Volume per atom and electronic permittivity for crystals of space group Cmmm

I calculated the volume per atom and electronic permittivity of 12 crystals of space group Cmmm with PBEsol, using VASP 6.6.1, and put the results in the table below. The mean atomic mass in the table is taken from the formula and is not a calculation result.

\begin{tabular}{lrrr}
\hline
crystal & volume per atom (Å³) & mean atomic mass (u) & electronic relative permittivity \\
\hline
TlBiCl4 & 34.36 & 92.5 & 4.1 \\
CsAsBr4 & 39.52 & 87.9 & 4.0 \\
TaBiO4 & 14.10 & 75.7 & 6.9 \\
SnTeO4 & 13.34 & 51.7 & 7.0 \\
YNbO4 & 13.08 & 41.0 & 5.3 \\
HfSi2SnO8 & 10.03 & 40.1 & 4.2 \\
TiGe2SnO8 & 10.36 & 36.7 & 5.2 \\
SnSiO4 & 9.95 & 35.1 & 4.1 \\
ScNbO4 & 11.77 & 33.6 & 5.8 \\
Li6IBrCl4 & 18.72 & 32.5 & 3.3 \\
Mg5ZnS6 & 17.11 & 31.6 & 6.2 \\
ZrSiO4 & 10.30 & 30.6 & 4.6 \\
\hline
\end{tabular}

SnTeO4 has the highest electronic permittivity in the table at 7.0, and Li6IBrCl4 has the lowest electronic permittivity at 3.3. In this set, the electronic permittivity and the volume per atom don't seem to be connected in any obvious way.